### Computed static permittivity, mean nearest-neighbour distance, maximum zone-centre phonon frequency without LO shift and birefringence for a set of crystals that contain rubidium

The following data cover 6 crystals that contain rubidium. For each crystal they give the static permittivity, mean nearest-neighbour distance, maximum zone-centre phonon frequency without LO shift and birefringence, calculated with LDA in VASP 6.6.1.

```json
[
  {"crystal": "Rb2CdSe2O6 (R-3m)", "static relative permittivity": 8.06, "mean nearest-neighbour distance (Å)": 1.968, "max. phonon at Γ, no LO shift (cm⁻¹)": 808.38, "birefringence, extraordinary less ordinary index": -0.18},
  {"crystal": "RbLaO2 (R-3m)", "static relative permittivity": 17.78, "mean nearest-neighbour distance (Å)": 2.551, "max. phonon at Γ, no LO shift (cm⁻¹)": 420.92, "birefringence, extraordinary less ordinary index": -0.16},
  {"crystal": "RbF (rock salt)", "static relative permittivity": 6.06, "mean nearest-neighbour distance (Å)": 2.734, "max. phonon at Γ, no LO shift (cm⁻¹)": 173.93, "birefringence, extraordinary less ordinary index": 0.00},
  {"crystal": "RbYTe2 (R-3m)", "static relative permittivity": 13.10, "mean nearest-neighbour distance (Å)": 3.170, "max. phonon at Γ, no LO shift (cm⁻¹)": 182.00, "birefringence, extraordinary less ordinary index": -0.45},
  {"crystal": "Rb2S (antifluorite)", "static relative permittivity": 5.91, "mean nearest-neighbour distance (Å)": 3.262, "max. phonon at Γ, no LO shift (cm⁻¹)": 160.90, "birefringence, extraordinary less ordinary index": 0.00},
  {"crystal": "RbBr (CsCl type)", "static relative permittivity": 6.81, "mean nearest-neighbour distance (Å)": 3.440, "max. phonon at Γ, no LO shift (cm⁻¹)": 88.78, "birefringence, extraordinary less ordinary index": 0.00}
]
```

Crystals with a higher birefringence tend to have a lower maximum zone-centre phonon frequency without LO shift. One exception concerns Rb2CdSe2O6 and RbYTe2. Of the two, Rb2CdSe2O6 has the higher birefringence, at -0.18 compared with -0.45. Its maximum zone-centre phonon frequency without LO shift of 808.38 cm⁻¹ is nevertheless higher than the 182.00 cm⁻¹ found for RbYTe2.